### Crystals that contain titanium: band gaps

Calculations with r2SCANh, run in VASP, supplied the band gaps of the 13 crystals that contain titanium collected in the table below. The crystal structures used here had previously been brought to equilibrium with PBE. The mean atomic mass shown alongside follows from the formula alone and is not a calculated result.

```
crystal,structure,band gap (eV),mean atomic mass (u)
TiSiC2,P3m1,1.89,25
MgTi2GeO6,R3,2.60,29
Ca2TiSiO6,P4/mmm,2.93,25
TiO2,P4_2/mnm,3.03,27
HfTi3O8,C2/m,3.13,38
TiO2,I4_1/amd,3.34,27
ZrHfTi2O8,C222,3.44,41
ZrTiO4,P-4m2,3.60,34
ZrHfTi2O8,P1,3.79,41
Hf2TiPb3O9,Cm,3.94,78
ZrHf2TiO8,Pmm2,4.67,52
NaTiTlF6,F-43m,4.83,43
RbNaTiF6,F-43m,6.38,30
```

As a rule, crystals with a larger band gap here also have a higher mean atomic mass, though the pattern is not without exceptions. The trend does not always hold. RbNaTiF6 has a larger band gap than ZrHfTi2O8 (C222) (6.38 eV against 3.44 eV), yet its mean atomic mass is lower: 30 u compared with 41 u. The band gap spans a range from 1.89 eV for TiSiC2 up to 6.38 eV for RbNaTiF6.